## Calculated values of electron affinity, minimum direct gap and ionisation energy across films with (11-20) faces

The table that follows reports the electron affinity, minimum direct gap and ionisation energy of 7 films with (11-20) faces, each calculated with PBE0@PBE in GPAW. The calculations start from structures that had already been relaxed with PBEsol.

\begin{tabular}{lrrrrr}
\hline
crystal & crystal structure & film & electron affinity (eV) & minimum direct gap (eV) & ionisation energy (eV) \\
\hline
GeTe(11-20) & R3m & 10.4 Å & 3.9 & 1.5 & 5.2 \\
LiGaS2(11-20) & P3m1 & 15.2 Å & 3.7 & 3.2 & 6.9 \\
MgGeN2(11-20) & P3m1 & 12.8 Å & 3.3 & 2.6 & 6.0 \\
GaN(11-20) & wurtzite & 11.1 Å & 3.3 & 3.8 & 7.1 \\
MgZnSe2(11-20) & R3m & 6.1 Å & 2.9 & 4.0 & 6.9 \\
LiAgCl2(11-20) & R-3m & 3.7 Å & 2.5 & 6.2 & 8.6 \\
Ca2BrCl3(11-20) & P-6m2 & 7.1 Å & 1.4 & 6.2 & 7.6 \\
\hline
\end{tabular}

The values of the electron affinity span from 1.4 eV, found for Ca2BrCl3(11-20), to 3.9 eV, found for GeTe(11-20). Crystals with a larger electron affinity tend to have a smaller minimum direct gap. An exception is LiGaS2(11-20): its electron affinity is larger than that of MgGeN2(11-20) (3.7 eV against 3.3 eV), yet its minimum direct gap is larger (3.2 eV against 2.6 eV).